**Minimum direct gap, volume per atom and Debye temperature in a set of crystals that contain hafnium**

We list 7 crystals that contain hafnium in the table below. Each row shows the minimum direct gap, volume per atom and Debye temperature of one crystal. These values were computed with PBEsol in VASP.

```
crystal                minimum direct gap (eV)  volume per atom (Å³)  elastic Debye temperature (K)
HfSiGeSnO8 (Imm2)                         1.96                  10.4                         580.05
Hf3N4 (Fd-3m)                             0.96                  12.9                         423.27
ZrHfSi2O8 (I-4m2)                         5.17                  10.8                         643.19
HfTiSe4 (P2_1/m)                          0.26                  21.0                         253.62
HfSiGe4N8 (R3m)                           1.89                  10.3                         629.85
Mg2HfSnO6 (R3)                            3.45                  11.4                         559.14
HfNiGe (half-Heusler)                     1.20                  16.1                         383.16
```

Among these crystals, the Debye temperature is highest for ZrHfSi2O8 (643.19 K). It is lowest for HfTiSe4 (253.62 K). Crystals with a higher Debye temperature mostly have a smaller volume per atom. Compare ZrHfSi2O8 with HfSiGeSnO8. The Debye temperature is higher for ZrHfSi2O8 (643.19 K against 580.05 K). The volume per atom is larger for ZrHfSi2O8 (10.8 Å³ against 10.4 Å³). This runs against the tendency. Of the crystals in the table, 3 contain silicon. For these, the Debye temperature averages 617.70 K. For the rest, it averages 404.80 K.